This section reports calculated degree of spin polarisation near the Fermi level, mean nearest-neighbour distance and density for 12 crystals that contain oxygen. All values come from PBEsol calculations carried out in the unnamed plane-wave code.

| crystal | degree of spin polarisation (%) | mean nearest-neighbour distance (Å) | density (g/cm³) |
|---|---|---|---|
| RuPbO3 (cubic perovskite) | 0.87 | 2.127 | 9.8 |
| SrMnTeO (Cmcm) | 21.29 | 2.289 | 5.3 |
| TiTaO4 (Cmmm) | 38.63 | 1.996 | 7.3 |
| Li2FeCoO4 (I-4m2) | 53.48 | 1.913 | 5.0 |
| La2TiFeO6 (P4/mmm) | 59.80 | 2.056 | 7.0 |
| LaCoO3 (cubic perovskite) | 79.34 | 2.047 | 7.6 |
| LaYCo2O6 (P-3m1) | 81.12 | 1.956 | 5.7 |
| TiNbO4 (P-4m2) | 84.12 | 1.959 | 5.6 |
| La2TiFeO6 (Fm-3m) | 92.50 | 2.096 | 6.7 |
| PrBi2IO4 (P4/mmm) | 97.01 | 2.444 | 8.4 |
| VAlO3 (cubic perovskite) | 100.00 | 1.942 | 4.5 |
| PrO2 (fluorite) | 100.00 | 2.319 | 7.5 |

There is no evident trend linking the density to the degree of spin polarisation near the Fermi level across these entries. It should be borne in mind that some of these crystals exist only on paper, as calculations such as these cannot establish whether each can be made.